Films that contain cadmium: electron affinity, band gap and ionisation energy

For this report, 9 films that contain cadmium were studied. Their electron affinity, band gap and ionisation energy, as calculated with PBE in GPAW 26.7.0, are shown in the table. The crystal structures used here had been relaxed beforehand with a different method, r2SCAN.

| crystal | crystal structure | film | electron affinity (eV) | band gap (eV) | ionisation energy (eV) |
|---|---|---|---|---|---|
| Cd2Sn3O8(100) | C2/m | 10.6 Å | 4.63 | 1.630 | 6.26 |
| CdO(110) | zinc blende | 5.4 Å | 4.72 | 0.780 | 5.50 |
| CdS(110) | zinc blende | 12.4 Å | 4.48 | 1.500 | 5.98 |
| CdHgS2(100) | Pmn2_1 | 4.2 Å | 3.86 | 2.033 | 5.89 |
| HgCdTe2(11-20) | P3m1 | 11.5 Å | 4.18 | 0.978 | 5.16 |
| CdSiBi2(110) | I-42d | 4.6 Å | 3.94 | 0.422 | 4.37 |
| MgCdSeS(11-20) | P3m1 | 4.2 Å | 3.47 | 2.908 | 6.37 |
| Cd2PI(11-20) | P3m1 | 8.7 Å | 3.89 | 1.341 | 5.23 |
| MgCd2Te2Se(010) | Cm | 4.5 Å | 3.43 | 2.283 | 5.72 |

When the crystals are compared, those with a higher ionisation energy usually also show a larger band gap, though there may be exceptions. An exception is Cd2Sn3O8(100): its ionisation energy is higher than that of MgCd2Te2Se(010) (6.26 eV against 5.72 eV), yet its band gap is smaller (1.630 eV against 2.283 eV). Of the crystals in the table, MgCdSeS(11-20) has the largest band gap, at 2.908 eV, and CdSiBi2(110) has the smallest band gap, at 0.422 eV. Taking only the 3 crystals that contain sulfur, the mean band gap comes out as 2.147 eV, compared with 1.239 eV for the remaining ones.